**Computed values for point defects in crystals that contain oxygen: maximum gap near the Fermi level and maximum atomic spin moment**

Listed here are 9 point defects in crystals that contain oxygen with their maximum gap near the Fermi level and maximum atomic spin moment, all calculated with HSE06 using VASP. Each structure had first been relaxed with r2SCAN.

| crystal | crystal structure | defect | max. gap near the Fermi level (eV) | max. spin moment of an atom (μB) |
|---|---|---|---|---|
| PbO2 | Pbcn | In-doped, cell of 24 atoms | 0.5 | 0.44 |
| Ta2O5 | Pmmn | 2.5% As | 1.7 | 0.42 |
| Y2O3 | P-3m1 | 11.1% N | 2.4 | 0.55 |
| SrTiO3 | cubic perovskite | Sr vacancy, cell of 34 atoms | 2.8 | 0.12 |
| SiO2 | P4_12_12 | 6.25% Au | 3.3 | 0.32 |
| MgO | rock salt | As-doped, cell of 54 atoms | 3.7 | 0.38 |
| MgZnO2 | R-3m | Li-doped, cell of 32 atoms | 4.0 | 0.17 |
| BeO | P4_2/mnm | Ga-doped, cell of 32 atoms | 5.4 | 0.34 |
| MgSiO3 | R-3 | Ga-doped, cell of 40 atoms | 7.1 | 0.12 |

On the whole, a larger maximum gap near the Fermi level goes with a smaller maximum atomic spin moment. One departure from the tendency involves Ga-doped BeO and the Sr vacancy in SrTiO3. Although Ga-doped BeO has the larger maximum gap near the Fermi level of the two, at 5.4 eV against 2.8 eV, its maximum atomic spin moment of 0.34 μB is larger than the 0.12 μB of the Sr vacancy in SrTiO3. Of the crystals listed, 3 contain magnesium. Their mean maximum atomic spin moment is 0.22 μB, compared with 0.36 μB for the others.